Crystals of space group P4mm compared by elastic constant C12, elastic constant C13 and volume per atom

For 10 crystals of space group P4mm, we calculated the elastic constant C12, elastic constant C13 and volume per atom with SevenNet-l3i5, using SevenNet, and collect the results here.

| crystal | C12 (GPa) | C13 (GPa) | volume per atom (Å³) |
|---|---|---|---|
| NbCr2MoN2 | 217 | 121.3 | 11.188 |
| MnAlCoCu | 161 | 100.8 | 12.223 |
| RuWSi3Ge | 211 | 169.1 | 13.878 |
| CrFeCu2Sb2 | 82 | 79.3 | 16.301 |
| CdFePtPb | 108 | 106.5 | 18.278 |
| TiCoAuMo | 158 | 149.3 | 15.051 |
| TaWSi3Ge | 195 | 119.3 | 14.532 |
| MnFeNi3Pt3 | 247 | 229.7 | 13.209 |
| LaCeTa2Te2 | 71 | 49.9 | 29.616 |
| Co3Ni3Cu2 | 191 | 180.2 | 11.072 |

Of all entries, LaCeTa2Te2 has the largest volume per atom, at 29.616 Å³, and Co3Ni3Cu2 the smallest, at 11.072 Å³. Across the table, elastic constant C12 and volume per atom mostly move in opposite directions, a higher elastic constant C12 usually meaning a smaller volume per atom. MnFeNi3Pt3 runs against this trend: its elastic constant C12 is higher than that of Co3Ni3Cu2 (247 GPa against 191 GPa), yet its volume per atom, at 13.209 Å³, is larger than the 11.072 Å³ of Co3Ni3Cu2.